**Density of states near the Fermi level and work function of films that contain phosphorus**

CP2K 2026.2 calculations with PBEsol gave the density of states near the Fermi level and work function of the 7 films that contain phosphorus in the table. Structures were relaxed beforehand with r2SCAN.

```json
[
  {"crystal": "NbNi4P2(001)", "crystal structure": "P4_2/mnm", "film": "5.3 Å", "DOS within 0.2 eV of the Fermi level (states/eV per atom)": 0.898, "work function (eV)": 4.8},
  {"crystal": "NbAsP(100)", "crystal structure": "C2/m", "film": "4.0 Å", "DOS within 0.2 eV of the Fermi level (states/eV per atom)": 0.572, "work function (eV)": 4.4},
  {"crystal": "La5As4P(010)", "crystal structure": "Immm", "film": "9.1 Å", "DOS within 0.2 eV of the Fermi level (states/eV per atom)": 0.060, "work function (eV)": 3.6},
  {"crystal": "HfP(11-20)", "crystal structure": "P6_3/mmc", "film": "5.4 Å", "DOS within 0.2 eV of the Fermi level (states/eV per atom)": 0.417, "work function (eV)": 4.3},
  {"crystal": "Ta2NbP3(10-10)", "crystal structure": "P-62m", "film": "4.9 Å", "DOS within 0.2 eV of the Fermi level (states/eV per atom)": 0.834, "work function (eV)": 4.6},
  {"crystal": "SrPdP(11-20)", "crystal structure": "P6_3/mmc", "film": "8.2 Å", "DOS within 0.2 eV of the Fermi level (states/eV per atom)": 0.750, "work function (eV)": 3.6},
  {"crystal": "LuCoCuP2(100)", "crystal structure": "I-4m2", "film": "5.6 Å", "DOS within 0.2 eV of the Fermi level (states/eV per atom)": 0.633, "work function (eV)": 4.3}
]
```

Averaged over the 3 crystals that contain niobium, the work function is 4.6 eV, against 4.0 eV for the rest. Sorting by work function roughly sorts by density of states near the Fermi level as well, with higher densities of states near the Fermi level mostly among crystals of larger work function. The tendency fails for NbAsP(100) compared with SrPdP(11-20). Its work function is larger (4.4 eV against 3.6 eV), but its density of states near the Fermi level is lower (0.572 states/eV per atom against 0.750 states/eV per atom).